### Calculated linear thermal expansion coefficient at 300 K, Poisson's ratio and Grüneisen parameter for crystals that contain strontium

We look at 8 crystals that contain strontium. Their linear thermal expansion coefficient at 300 K, Poisson's ratio and Grüneisen parameter were calculated with r2SCAN. The code was VASP 6.6.1.

```
crystal     structure  linear thermal expansion at 300 K (×10⁻⁶/K)  Poisson's ratio  Grüneisen parameter at 300 K
SrAuO2         P4/mmm                                           17           0.3076                           2.0
SrAgO2         P4/mmm                                           15           0.2833                           1.8
BaSrNbAlO6      F-43m                                            8           0.2418                           1.7
SrCuO2         P4/mmm                                           12           0.2552                           1.6
Sr2CuO3          Immm                                           12           0.2630                           1.5
SrS         rock salt                                           13           0.2262                           1.4
SrSi2          P4_332                                           11           0.2658                           1.3
SrH2             Pnma                                           15           0.2253                           1.2
```

Compare Poisson's ratio and Grüneisen parameter. In most cases, the crystal with the higher Poisson's ratio also has the larger Grüneisen parameter. Compare SrSi2 with BaSrNbAlO6. SrSi2 has the higher Poisson's ratio: 0.2658 against 0.2418. Its Grüneisen parameter is smaller, though: 1.3 against 1.7.